This table covers volume per atom and formation energy for 12 crystals that contain palladium. The numbers come from calculations. They were run in UPET with PET-OMat-S.

```
crystal,structure,volume per atom (Å³),formation energy (eV/atom)
Pd4S,P-42_1c,15.184,-0.1807
CoNi6Pd,R-3m,11.507,0.1129
LiPd2Sn,Heusler,16.001,-0.6560
CoNiPdPt,Cmmm,13.380,0.0132
Co2Pd4Si3,Amm2,13.300,-0.5650
Ni4CuPdSn2,R-3m,13.732,-0.1859
PdIrSi2,Pmn2_1,14.767,-0.6373
Fe2Co2NiPd,P3m1,11.810,0.0623
MnFeCoPd,Pmmm,13.365,-0.0014
AuPd,R-3m,16.576,-0.0849
MnFePd3Pt3,Amm2,14.932,-0.2433
Co2Ni4PdPt,P2/m,12.141,0.0174
```

Among these crystals, AuPd has the largest volume per atom. CoNi6Pd has the smallest one. The formation energy tends to go against the volume per atom. Crystals whose volume per atom is larger mostly have a formation energy that is lower. AuPd and Co2Pd4Si3 break this trend. AuPd has the larger volume per atom of the two, 16.576 Å³ against 13.300 Å³. Yet its formation energy is higher: -0.0849 eV/atom against -0.5650 eV/atom. A similar volume per atom does not mean a similar formation energy. Co2Pd4Si3 has 13.300 Å³ and MnFeCoPd has 13.365 Å³. Yet their formation energy values are -0.5650 eV/atom and -0.0014 eV/atom.

Keep one limit in mind. The calculations do not show which crystals can be made. Some exist only in theory.